## Poisson's ratios of crystals of space group F-43m

For 6 crystals of space group F-43m I have put together the Poisson's ratios below. None of these numbers are measured. They come from PET-MAD-S 1.6 calculations run in UPET 0.3.1. I should add that the mean atomic mass was not calculated in the runs. You get it from the formula alone.

```
crystal    mean atomic mass (u)  Poisson's ratio
GaInSb2                     107             0.27
Rb2KBi                      105             0.32
CsNaGeBr6                    79             0.31
MgHfZn4                      77             0.34
RbKAlAgF6                    37             0.35
Zn4SO7                       34             0.39
```

The Poisson's ratio ranges from 0.27 for GaInSb2 up to 0.39 for Zn4SO7. There is a tendency for a higher mean atomic mass to go with a lower Poisson's ratio. It is a tendency, not a strict rule. Compare Rb2KBi with CsNaGeBr6: the mean atomic mass is 105 u for Rb2KBi and 79 u for CsNaGeBr6, so Rb2KBi has the higher mean atomic mass. Even so, its Poisson's ratio of 0.32 is higher than the 0.31 of CsNaGeBr6.